**Computed volume per atom and formation energy of selected crystals of space group Ama2 that contain oxygen**

The volume per atom and formation energy shown for the following 11 crystals of space group Ama2 that contain oxygen were obtained by calculation, with PBE+U as the method and VASP as the code.

```
crystal      volume per atom (Å³)  formation energy (eV/atom)
Co2Ag2Ge2O7                 14.17                      -1.426
Mn2PbO4                     16.41                      -1.658
Cr2PbO4                     16.72                      -1.737
Li2Ni2Ge2O7                 13.32                      -1.858
V3Fe2PbO8                   15.45                      -1.923
Fe2Ag2Si2O7                 13.69                      -2.012
Tl2Co2Si2O7                 14.84                      -2.118
Li2Mn2Ge2O7                 14.64                      -2.135
Na2Co2Si2O7                 12.94                      -2.425
V3NiO4F4                    11.39                      -2.603
V3MnO4F4                    11.56                      -2.751
```

On the whole, the volume per atom and the formation energy rise together: a larger volume per atom mostly goes with a higher formation energy. For V3Fe2PbO8 and Co2Ag2Ge2O7, the relation is reversed. The volume per atom of V3Fe2PbO8 is larger (15.45 Å³ against 14.17 Å³), but its formation energy is lower (-1.923 eV/atom against -1.426 eV/atom). Tl2Co2Si2O7 and Li2Ni2Ge2O7 also run against the tendency: Tl2Co2Si2O7 has the larger volume per atom (14.84 Å³ against 13.32 Å³), yet its formation energy is lower (-2.118 eV/atom against -1.858 eV/atom). The mean volume per atom is 16.19 Å³ among the 3 crystals that contain lead and 13.32 Å³ among those that do not. Of all entries, V3NiO4F4 shows the smallest volume per atom, 11.39 Å³, while Cr2PbO4 shows the largest, 16.72 Å³.